We consider here 10 point defects in crystals that contain aluminium, whose maximum shift of a host atom and density of states near the Fermi level were computed with PBEsol in VASP and are listed in the table that follows.

| crystal | crystal structure | defect | max. shift of a host atom (Å) | DOS within 0.4 eV of the Fermi level (states/eV per atom) |
|---|---|---|---|---|
| Al4PN3 | Amm2 | N vacancy (site 1 of 2), cell of 31 atoms | 0.19 | 0.126 |
| AlCu3 | Cu3Au type | Al-on-Cu antisite (site 2 of 2), cell of 32 atoms | 0.08 | 0.296 |
| TiTaAl6 | Cmmm | Ti-on-Ta antisite, cell of 32 atoms | 0.02 | 0.351 |
| TiTa3Al2C2 | P3m1 | Ta vacancy (site 2 of 3), cell of 31 atoms | 0.08 | 0.351 |
| Ti3NbAl2C2 | P3m1 | Nb-on-Ti antisite (site 3 of 3), cell of 32 atoms | 0.03 | 0.357 |
| TaAl10Cu | R-3 | Al vacancy (next to 10 Al, 1 Cu and 1 Ta), cell of 35 atoms | 0.25 | 0.387 |
| AlIn5Pt3 | P3m1 | In vacancy (site 2 of 5), cell of 35 atoms | 0.18 | 0.397 |
| Al2Ni | CdI2 type | H interstitial, cell of 28 atoms | 0.05 | 0.409 |
| TiAl4Ni | Amm2 | Al-on-Ni antisite, cell of 36 atoms | 0.16 | 0.430 |
| TiAl2CoNi2 | Amm2 | Ni vacancy (next to 6 Al, 2 Co, 4 Ni and 2 Ti), cell of 23 atoms | 0.08 | 0.640 |

Within this table, the maximum shift of a host atom and the density of states near the Fermi level show no clear relation to one another. For the other crystals the mean maximum shift of a host atom is 0.15 Å, while for the 5 that contain titanium it is 0.07 Å.